Calculated formation energy, minimum optical phonon frequency, elastic constant C11 and longitudinal speed of sound for crystals of space group I4mm

Calculations with PET-MAD-S 1.6 in UPET gave formation energy, minimum optical phonon frequency, elastic constant C11 and longitudinal speed of sound for 10 crystals of space group I4mm, as tabulated below.

\begin{tabular}{lrrrr}
\hline
crystal & formation energy (eV/atom) & min. optical phonon at Γ (cm⁻¹) & C11 (GPa) & longitudinal speed of sound (km/s) \\
\hline
TiTaNbC3 & -0.86 & 121.92 & 465.98 & 7.2 \\
W2MoSi5Ge & -0.29 & 109.67 & 354.05 & 6.7 \\
AlGaInN3 & -0.42 & 101.89 & 522.96 & 7.1 \\
SrAgSi3 & -0.18 & 94.39 & 100.51 & 4.9 \\
LaAl3Pd & -0.76 & 88.28 & 125.45 & 4.9 \\
ScInBiN3 & -0.33 & 86.41 & 319.15 & 5.1 \\
Zr4Hf3C2N5 & -1.73 & 61.74 & 390.11 & 6.4 \\
AlGaInP3 & -0.20 & 54.58 & 165.57 & 5.7 \\
AlGaInAs3 & -0.17 & 42.82 & 138.37 & 4.6 \\
AlGaInSb3 & -0.01 & 33.72 & 96.07 & 3.9 \\
\hline
\end{tabular}

The table shows a tendency for longitudinal speed of sound to be higher where elastic constant C11 is higher. AlGaInAs3 and SrAgSi3 do not fit this pattern. Elastic constant C11 is higher for AlGaInAs3 (138.37 GPa against 100.51 GPa), while its longitudinal speed of sound is lower (4.6 km/s against 4.9 km/s). Averaged over the 3 crystals that contain nitrogen, elastic constant C11 is 410.74 GPa. Over the other crystals it is 206.57 GPa. Of all entries, AlGaInN3 shows the highest elastic constant C11 and AlGaInSb3 the lowest: 522.96 GPa against 96.07 GPa.